**Calculated surface energy, electron affinity, minimum direct gap and ionisation energy of films with (010) faces**

For 10 films with (010) faces, the surface energy, electron affinity, minimum direct gap and ionisation energy were calculated with PBE using Quantum ESPRESSO, and the results are collected in the table below.

```
crystal         crystal structure    film  surface energy (J/m²)  electron affinity (eV)  minimum direct gap (eV)  ionisation energy (eV)
BaCl2(010)                   Pnma   7.1 Å                  0.246                    2.16                      5.2                   7.371
La2MgTiO6(010)             P2_1/c   5.7 Å                  0.931                    1.89                      3.3                   5.127
PbSO3(010)                 P2_1/m  10.8 Å                  0.262                    3.11                      3.1                   6.214
Y2O3(010)                    Pbcn   8.7 Å                  1.377                    2.62                      2.7                   5.298
Cd3TeSeS(010)                  Cm   4.4 Å                  0.195                    3.73                      2.0                   5.703
ZnCdHgS3(010)                  Cm   4.1 Å                  0.215                    4.03                      1.9                   5.899
Si2GeN4(010)               P2_1/m   6.0 Å                  2.314                    4.60                      1.6                   6.161
CuAgS(010)                   Cmcm   6.8 Å                  0.250                    4.24                      1.4                   4.931
Mg3ZnO4(010)                 C2/m   7.6 Å                  1.914                    3.33                      1.3                   4.661
Ga2InN3(010)                 Imm2  10.0 Å                  1.577                    4.96                      0.9                   5.847
```

The minimum direct gap and the electron affinity broadly move in opposite directions: crystals with a larger minimum direct gap mostly show a smaller electron affinity. Compare ZnCdHgS3(010) with Mg3ZnO4(010): the former has the larger minimum direct gap, at 1.9 eV against 1.3 eV, but its electron affinity of 4.03 eV is larger than the 3.33 eV of Mg3ZnO4(010). The mean electron affinity is 2.74 eV among the 4 crystals that contain oxygen and 3.95 eV among the rest. The electron affinity ranges from 1.89 eV for La2MgTiO6(010) to 4.96 eV for Ga2InN3(010).